The table below lists the band gap, volume per atom and density of 9 crystals that contain tungsten, calculated with r2SCAN+D3(BJ) in VASP.

```
crystal           band gap (eV)  volume per atom (Å³)  density (g/cm³)
W2SeS3 (P2_1/m)            1.07                 18.66              8.1
W4Se3S5 (Pm)               1.06                 18.97              8.3
W2Se3S (P-6m2)             0.61                 19.86              8.9
W2TeSeS2 (P3m1)            0.78                 20.19              8.8
WMo3Se8 (Imm2)             0.99                 20.48              7.5
W3MoTe4S4 (P3m1)           0.63                 21.20              8.4
Ta2W2TeSe7 (Pm)            0.00                 21.92              8.9
WMo3Te5Se3 (Pm)            0.00                 23.85              7.8
WTe2 (Pmn2_1)              0.00                 26.07              9.3
```

Averaged over the 5 crystals that contain tellurium, the band gap is 0.28 eV. For the others the average is 0.93 eV. The volume per atom and the band gap tend to move in opposite directions: where the volume per atom is larger, the band gap is mostly smaller. Comparing WMo3Se8 with W2Se3S gives a counterexample. The volume per atom is larger for WMo3Se8 (20.48 Å³ against 19.86 Å³), while the band gap is larger (0.99 eV against 0.61 eV).